For 7 crystals of four elements, the table gives the volume per atom and minimum optical phonon frequency. These values come from calculations with MACE-MPA-0, carried out in MACE 0.3.16.

| crystal | structure | volume per atom (Å³) | min. optical phonon at Γ (cm⁻¹) |
|---|---|---|---|
| Zr6SiGeO16 | C2 | 11.3 | 88 |
| Ni6PtIrSi8 | Pm | 12.8 | 70 |
| ZrHfTi2O8 | P422 | 10.8 | 53 |
| K3TaNb2O9 | Amm2 | 13.5 | -81 |
| GaPbBiTe4 | I-4m2 | 35.0 | -118 |
| Co2CuP2I2 | F-43m | 21.1 | -121 |
| NaNdZr2O6 | Fm-3m | 14.3 | -276 |

On the whole, crystals with a larger volume per atom have a lower minimum optical phonon frequency, though there are exceptions. One exception is GaPbBiTe4 compared with NaNdZr2O6. Although the volume per atom of GaPbBiTe4 is larger, at 35.0 Å³ against 14.3 Å³, its minimum optical phonon frequency of -118 cm⁻¹ is higher than the -276 cm⁻¹ of NaNdZr2O6. Of all the crystals listed, Zr6SiGeO16 has the highest minimum optical phonon frequency (88 cm⁻¹) and NaNdZr2O6 the lowest (-276 cm⁻¹).

In this table, a negative phonon frequency should be read as an imaginary frequency, and an imaginary frequency tells us that the structure is not stable in this form. It should be said that such calculations cannot tell us whether each of these crystals can actually be made. Some are known only on paper.